The table below lists mean nearest-neighbour distance and surface energy for 9 films that contain aluminium, calculated with CHGNet 0.3.0 in the chgnet package.

| crystal | crystal structure | film | mean nearest-neighbour distance (Å) | surface energy (J/m²) |
|---|---|---|---|---|
| LiAlO2(11-20) | R-3m | 8.4 Å | 1.8939 | 1.5 |
| AlGaIn2N4(11-20) | P3m1 | 5.1 Å | 1.9355 | 0.8 |
| YAlO3(11-20) | R-3c | 8.0 Å | 1.9500 | 1.0 |
| Sc3AlN4(010) | C2/m | 4.6 Å | 2.0565 | 1.7 |
| Al3AsP2(010) | Imm2 | 11.7 Å | 2.3631 | 0.5 |
| AlAs(110) | zinc blende | 8.0 Å | 2.4381 | 0.4 |
| Al2CoIr(110) | P4/mmm | 4.1 Å | 2.4749 | 1.2 |
| AlCuTe2(110) | I-42d | 6.4 Å | 2.5446 | 0.2 |
| K2NaAlAs2(010) | Ibam | 15.1 Å | 2.8859 | 0.0 |

The surface energy of Sc3AlN4(010) is the highest in the set (1.7 J/m²), and that of K2NaAlAs2(010) is the lowest (0.0 J/m²). In most cases, the crystal with the higher surface energy has the smaller mean nearest-neighbour distance.

Compare Sc3AlN4(010) with AlGaIn2N4(11-20): surface energy 1.7 J/m² against 0.8 J/m², so Sc3AlN4(010) has the higher surface energy. Its mean nearest-neighbour distance, 2.0565 Å, is still larger than the 1.9355 Å of AlGaIn2N4(11-20). The 3 crystals that contain arsenic have a mean surface energy of 0.3 J/m², the rest a mean of 1.1 J/m².